Calculations with PET-MAD-S 1.6, run in UPET, provide the Debye temperature, bulk modulus and Poisson's ratio of the 11 crystals of four elements listed below.

```
crystal     structure  elastic Debye temperature (K)  bulk modulus (GPa)  Poisson's ratio
SrTaNO2        I4/mcm                         546.05                 179             0.22
Cs4Hg2Te3S         Pm                          86.35                  12             0.34
CsRbGe2Cl6         Pm                         128.78                  11             0.32
MgZn3HgSe5        R3m                         231.73                  54             0.32
Ca3Ag3As2P        P-6                         324.90                  66             0.24
Sc6GaInN8        Fmm2                         561.04                 158             0.31
Al2GaAsN2          Cm                         576.73                 142             0.26
AlGa3Sb2N2         Cm                         329.10                  85             0.30
BaTiAg2Se4       I222                         170.71                  36             0.34
Na2AlCoO4        C2/m                         756.29                 140             0.21
ZnCdHgTe3          P1                         166.51                  41             0.33
```

Splitting the table into the 3 crystals that contain mercury and the remainder gives mean Poisson's ratios of 0.33 and 0.28, respectively. As a rule, those crystals whose Poisson's ratio is higher have a Debye temperature that is lower. Not every pair follows the trend. Sc6GaInN8, whose Poisson's ratio is higher than that of Ca3Ag3As2P (0.31 versus 0.24), has a Debye temperature of 561.04 K, which is higher than the 324.90 K found for Ca3Ag3As2P.